Calculated density of states near the Fermi level and formation energy of crystals that contain hafnium

The density of states near the Fermi level and formation energy given here for 10 crystals that contain hafnium were calculated, with PBE as the method and CP2K 2026.2 as the code.

| crystal | structure | DOS within 0.2 eV of the Fermi level (states/eV per atom) | formation energy (eV/atom) |
|---|---|---|---|
| ZrHfZn2 | P4mm | 0.664 | -0.19 |
| HfTiN2 | P-3m1 | 0.411 | -1.50 |
| HfV3Si3Ge | Pm | 0.777 | -0.39 |
| HfTaCN | P4/mmm | 0.327 | -1.23 |
| HfTi3Si2Ge2 | Pm | 0.296 | -0.66 |
| Hf2TiMoSi4 | Pmm2 | 0.650 | -0.38 |
| Hf2TaNiSi4 | Pm | 0.451 | -0.51 |
| HfTiCoSi2 | I-4m2 | 0.736 | -0.55 |
| Hf4CN3 | Pm-3m | 0.257 | -1.72 |
| HfTaSiGe | Pmm2 | 0.468 | -0.28 |

The formation energy and the density of states near the Fermi level broadly follow each other in this table: where one is higher, the other is mostly higher. Against the tendency, the density of states near the Fermi level of HfTaSiGe is lower than that of HfTiCoSi2 (0.468 states/eV per atom against 0.736 states/eV per atom), even though HfTaSiGe has the higher formation energy (-0.28 eV/atom against -0.55 eV/atom). The mean formation energy is -1.48 eV/atom among the 3 crystals that contain nitrogen and -0.42 eV/atom among all others.